# Density and Young's modulus for a set of crystals of three elements

For 10 crystals of three elements, the table gives density and Young's modulus. The values come from PET-OMAD-S calculations that I run in UPET 0.3.1.

```json
[
  {"crystal": "WMo2N3 (Cmc2_1)", "density (g/cm³)": 11.74, "Young's modulus (GPa)": 516.29},
  {"crystal": "Ta5VN6 (Cm)", "density (g/cm³)": 13.20, "Young's modulus (GPa)": 437.86},
  {"crystal": "NbVC2 (C2/m)", "density (g/cm³)": 7.02, "Young's modulus (GPa)": 396.64},
  {"crystal": "TaVN (P4/nmm)", "density (g/cm³)": 12.01, "Young's modulus (GPa)": 387.71},
  {"crystal": "TaFeSb (half-Heusler)", "density (g/cm³)": 11.66, "Young's modulus (GPa)": 197.79},
  {"crystal": "GeSn4C3 (P-4m2)", "density (g/cm³)": 6.53, "Young's modulus (GPa)": 125.03},
  {"crystal": "LaY3Al8 (P-4m2)", "density (g/cm³)": 4.25, "Young's modulus (GPa)": 121.61},
  {"crystal": "MgAlAu2 (P6_3/mmc)", "density (g/cm³)": 10.50, "Young's modulus (GPa)": 114.93},
  {"crystal": "Ga8Sb3As5 (Cm)", "density (g/cm³)": 5.43, "Young's modulus (GPa)": 83.28},
  {"crystal": "La3PbS4 (Pm-3m)", "density (g/cm³)": 6.28, "Young's modulus (GPa)": 73.49}
]
```

As a rule, though not a strict one, a crystal with a higher density also has a higher Young's modulus. Compare TaFeSb with NbVC2. The density is 11.66 g/cm³ for TaFeSb and 7.02 g/cm³ for NbVC2. The Young's modulus is 197.79 GPa and 396.64 GPa. So TaFeSb has the higher density and yet the lower Young's modulus.